We calculated the band gap, density and lattice parameter a of 7 crystals with the wurtzite structure with PBE+SOC. The calculations used SIESTA. The table gives the results. The column for mean atomic mass is derived from the formula rather than calculated.

```
crystal  band gap (eV)  mean atomic mass (u)  density (g/cm³)  a (Å)
CdTe               0.5                 120.0             5.56  4.669
LiI                4.2                  66.9             3.22  4.615
ZnTe               1.1                  96.5             5.45  4.368
BeTe               2.5                  68.3             5.04  3.981
GaP                1.3                  50.3             3.94  3.904
CdO                0.0                  64.2             6.29  3.680
ZnO                1.0                  40.7             5.50  3.286
```

CdTe has the largest lattice parameter a, 4.669 Å. ZnO has the smallest lattice parameter a, 3.286 Å. A trend links the two properties. When the lattice parameter a is larger, the mean atomic mass is usually higher as well.

Compare LiI with ZnTe. The lattice parameter a of LiI is larger, at 4.615 Å against 4.368 Å. But its mean atomic mass is lower, at 66.9 u against 96.5 u. CdTe and LiI have nearly the same lattice parameter a, 4.669 Å and 4.615 Å. Their mean atomic masses differ clearly: 120.0 u and 66.9 u. The 3 crystals that contain tellurium have a mean lattice parameter a of 4.339 Å. The others have a mean of 3.871 Å.